## Overview of longitudinal speed of sound, shear modulus and elastic constant C12 for crystals of two elements

Below are 13 crystals of two elements with their longitudinal speed of sound, shear modulus and elastic constant C12, as calculated in MACE with MACE-MPA-0.

\begin{tabular}{lrrr}
\hline
crystal & longitudinal speed of sound (km/s) & shear modulus (GPa) & C12 (GPa) \\
\hline
InSb (rock salt) & 3.194 & 18.1 & 16.93 \\
AlSb (zinc blende) & 4.591 & 25.0 & 42.34 \\
TiAl (P4/mmm) & 7.557 & 71.0 & 46.48 \\
CdS (zinc blende) & 3.926 & 14.2 & 47.03 \\
VZn3 (Cu3Au type) & 5.438 & 65.7 & 102.98 \\
InNi (CsCl type) & 4.246 & 36.5 & 105.84 \\
Zr4N3 (R3m) & 6.340 & 70.8 & 106.57 \\
MnCu3 (Cu3Au type) & 4.802 & 45.0 & 113.15 \\
BAs (zinc blende) & 7.366 & 78.9 & 136.82 \\
TaNb (CsCl type) & 4.016 & 20.1 & 145.74 \\
Ta2Ni3 (P4/nmm) & 4.651 & 76.0 & 159.39 \\
CrRe2 (P-3m1) & 4.403 & 63.8 & 196.70 \\
PtRu7 (P-6m2) & 6.569 & 183.5 & 203.15 \\
\hline
\end{tabular}

The shear modulus ranges from 14.2 GPa for CdS up to 183.5 GPa for PtRu7. On the whole, the longitudinal speed of sound and the shear modulus go up together: a higher longitudinal speed of sound tends to come with a higher shear modulus. TiAl and PtRu7 do not follow this. The longitudinal speed of sound of TiAl is higher (7.557 km/s versus 6.569 km/s), but its shear modulus of 71.0 GPa is lower than the 183.5 GPa of PtRu7.